I used VASP 6.6.1 with rev-vdW-DF2 to calculate the volume per atom, density, formation energy and effective electron mass of 6 crystals of space group Pm. The table collects the results.

| crystal | volume per atom (Å³) | density (g/cm³) | formation energy (eV/atom) | electron mass (mₑ) |
|---|---|---|---|---|
| Cu2C2SN2O | 15.7 | 3.0 | −0.07 | 1.1 |
| MgGeO2 | 14.6 | 3.7 | −1.92 | 0.4 |
| WSiP2O8 | 12.5 | 4.5 | −1.90 | 2.4 |
| Ge4Se3S | 22.9 | 5.1 | −0.28 | 0.2 |
| Sn2Pb2Te3Se | 32.2 | 7.2 | −0.34 | 0.2 |
| WMo3Te6S2 | 23.6 | 7.6 | −0.38 | 0.6 |

No crystal here has a density above that of WMo3Te6S2 (7.6 g/cm³) or below that of Cu2C2SN2O (3.0 g/cm³). Crystals with a higher density mostly have a larger volume per atom as well. One deviation concerns WSiP2O8 and Cu2C2SN2O: with 4.5 g/cm³ against 3.0 g/cm³, WSiP2O8 has the higher density, yet its volume per atom, 12.5 Å³, is smaller than the 15.7 Å³ of Cu2C2SN2O. Mean atomic mass divided by volume per atom gives the density. In the units used here, u and Å³, the quotient times 1.6605 is the density in g/cm³. A mean density of 3.7 g/cm³ is found for the 3 crystals that contain oxygen, against 6.6 g/cm³ for the remaining ones.